For 8 sheets that contain germanium, the table gives the band gap and mean nearest-neighbour distance obtained from PBE calculations in VASP.

\begin{tabular}{lrr}
\hline
crystal & band gap (eV) & mean nearest-neighbour distance (Å) \\
\hline
Sc2GeTe4 & 0.0 & 2.86 \\
ZnGeI6 & 0.4 & 2.80 \\
GeSb2Se4 & 0.0 & 2.79 \\
GeBiAsSe4 & 0.0 & 2.74 \\
Zn3GeSe4 & 0.0 & 2.55 \\
ZnGeBr6 & 1.5 & 2.54 \\
Ge3SnS4 & 1.6 & 2.44 \\
ZnGeCl6 & 2.6 & 2.35 \\
\hline
\end{tabular}

At 2.86 Å, the mean nearest-neighbour distance of Sc2GeTe4 is the largest in the set. That of ZnGeCl6, 2.35 Å, is the smallest. In general, a larger band gap goes with a smaller mean nearest-neighbour distance in this table. An exception is ZnGeI6 against Zn3GeSe4: ZnGeI6 has the larger band gap of the two (0.4 eV against 0.0 eV), yet its mean nearest-neighbour distance of 2.80 Å is larger than that of Zn3GeSe4 (2.55 Å).